### Mean nearest-neighbour distance and minimum optical phonon frequency for crystals that contain tellurium

The mean nearest-neighbour distance and minimum optical phonon frequency given here for 18 crystals that contain tellurium come from SevenNet-l3i5 calculations in SevenNet.

```json
[
  {"crystal": "LiBTe2 (P3m1)", "mean nearest-neighbour distance (Å)": 2.3618, "min. optical phonon at Γ (cm⁻¹)": 52.4},
  {"crystal": "Li2SnTeO6 (R3)", "mean nearest-neighbour distance (Å)": 1.9746, "min. optical phonon at Γ (cm⁻¹)": 179.3},
  {"crystal": "MgZnCdTe3 (P3m1)", "mean nearest-neighbour distance (Å)": 2.7639, "min. optical phonon at Γ (cm⁻¹)": 27.8},
  {"crystal": "MgSn2TeO6 (Fm-3m)", "mean nearest-neighbour distance (Å)": 2.1285, "min. optical phonon at Γ (cm⁻¹)": -182.4},
  {"crystal": "Zn3TeSe2 (Imm2)", "mean nearest-neighbour distance (Å)": 2.5168, "min. optical phonon at Γ (cm⁻¹)": 52.8},
  {"crystal": "ZnPbTe2 (P3m1)", "mean nearest-neighbour distance (Å)": 2.7978, "min. optical phonon at Γ (cm⁻¹)": 17.5},
  {"crystal": "ZnHgTeSe (Pmm2)", "mean nearest-neighbour distance (Å)": 2.6181, "min. optical phonon at Γ (cm⁻¹)": 30.8},
  {"crystal": "Sr2PtTeO6 (I4/m)", "mean nearest-neighbour distance (Å)": 2.1827, "min. optical phonon at Γ (cm⁻¹)": -78.1},
  {"crystal": "Cd3Te2Se (P6_3mc)", "mean nearest-neighbour distance (Å)": 2.7806, "min. optical phonon at Γ (cm⁻¹)": 18.0},
  {"crystal": "Cd3TeC (Pmmm)", "mean nearest-neighbour distance (Å)": 2.4828, "min. optical phonon at Γ (cm⁻¹)": -35.2},
  {"crystal": "ScCuTe2 (P3m1)", "mean nearest-neighbour distance (Å)": 2.6660, "min. optical phonon at Γ (cm⁻¹)": 60.3},
  {"crystal": "Mg5TeS4 (I4/m)", "mean nearest-neighbour distance (Å)": 2.5416, "min. optical phonon at Γ (cm⁻¹)": 68.2},
  {"crystal": "Cd2TeSe (R3m)", "mean nearest-neighbour distance (Å)": 2.7378, "min. optical phonon at Γ (cm⁻¹)": 29.4},
  {"crystal": "BaNaLaTeO6 (F-43m)", "mean nearest-neighbour distance (Å)": 2.1607, "min. optical phonon at Γ (cm⁻¹)": -208.0},
  {"crystal": "Zn3Te2Se (Cmc2_1)", "mean nearest-neighbour distance (Å)": 2.5852, "min. optical phonon at Γ (cm⁻¹)": 35.6},
  {"crystal": "Mg2TeSe (R3m)", "mean nearest-neighbour distance (Å)": 2.6610, "min. optical phonon at Γ (cm⁻¹)": 50.9},
  {"crystal": "Fe4TeSe3 (Pmm2)", "mean nearest-neighbour distance (Å)": 2.5018, "min. optical phonon at Γ (cm⁻¹)": -57.0},
  {"crystal": "ZrSnTe3 (R3m)", "mean nearest-neighbour distance (Å)": 2.8167, "min. optical phonon at Γ (cm⁻¹)": -29.5}
]
```

- Knowing the mean nearest-neighbour distance says little here about the minimum optical phonon frequency.
- The minimum optical phonon frequency ranges from -208.0 cm⁻¹ for BaNaLaTeO6 to 179.3 cm⁻¹ for Li2SnTeO6.
- Mean minimum optical phonon frequency: -72.3 cm⁻¹ for the 4 crystals that contain oxygen, 23.0 cm⁻¹ for the rest.

Where a frequency in the table is negative, the mode is imaginary and the structure as given is not stable.